**Crystals that contain gallium: band gaps**

Below you find the band gaps of 12 crystals that contain gallium. None of these values were measured. They were calculated with LAK in VASP. The crystal structures were relaxed before these calculations. This was done with another method, PBEsol. The mean atomic mass was not computed by the program. It is simply worked out from the formula.

| crystal | structure | mean atomic mass (u) | band gap (eV) |
|---|---|---|---|
| Ga4Sb3As | R3m | 90 | 0.000 |
| Ga3Ru2 | P6_3/mmc | 82 | 0.000 |
| Ga4AsN3 | Cm | 49 | 0.000 |
| Ga5SbAs2P2 | R3m | 68 | 0.300 |
| GaIn2Sb3 | Cc | 111 | 0.441 |
| AlGaIn6N8 | P3m1 | 56 | 1.028 |
| AlGaInAs3 | Pm | 73 | 1.323 |
| Y2Sc2GaN5 | Cm | 41 | 1.337 |
| AlGaAg2O4 | P2/m | 47 | 1.763 |
| ScGaN2 | Fd-3m | 36 | 2.041 |
| NdGaO3 | Pnma | 52 | 2.310 |
| ZnGa2O4 | spinel | 38 | 3.449 |

The mean atomic mass and the band gap tend to move in opposite directions. Where the mean atomic mass is higher, the band gap is usually smaller. A few crystals may not follow this. Be careful with this trend. For AlGaInAs3, the mean atomic mass is 73 u and the band gap is 1.323 eV. For Ga4AsN3, the mean atomic mass is 49 u and the band gap is 0.000 eV. Here the higher mean atomic mass comes with a band gap that is larger.